### Crystals of space group Pmmm and their computed Debye temperature, Young's modulus and mean nearest-neighbour distance

We computed Debye temperature, Young's modulus and mean nearest-neighbour distance with PET-MAD-S 1.6 in UPET 0.3.1 for 11 crystals of space group Pmmm, and the table gives the results.

| crystal | elastic Debye temperature (K) | Young's modulus (GPa) | mean nearest-neighbour distance (Å) |
|---|---|---|---|
| Ta3MoC4 | 483 | 349.9 | 2.20 |
| NbVSiGe | 394 | 152.6 | 2.57 |
| Ti3NbSi4 | 458 | 146.8 | 2.59 |
| HfTa3C4 | 471 | 362.1 | 2.24 |
| YScIn2N4 | 580 | 285.0 | 2.31 |
| ZrAlB4 | 745 | 266.7 | 2.00 |
| ScTaH2 | 417 | 169.7 | 1.93 |
| Cs2Pb2Br3Cl3 | 143 | 24.2 | 3.12 |
| Sc3GaN4 | 803 | 353.1 | 2.19 |
| ZnCu2Hg | 223 | 81.6 | 2.59 |
| LiY2Zn8In | 298 | 90.0 | 2.66 |

There is a clear tendency in the table for a larger mean nearest-neighbour distance to come with a lower Debye temperature. The tendency does not hold for YScIn2N4 compared with ScTaH2. Although the mean nearest-neighbour distance of YScIn2N4 is larger, at 2.31 Å against 1.93 Å, its Debye temperature of 580 K is higher than the 417 K of ScTaH2.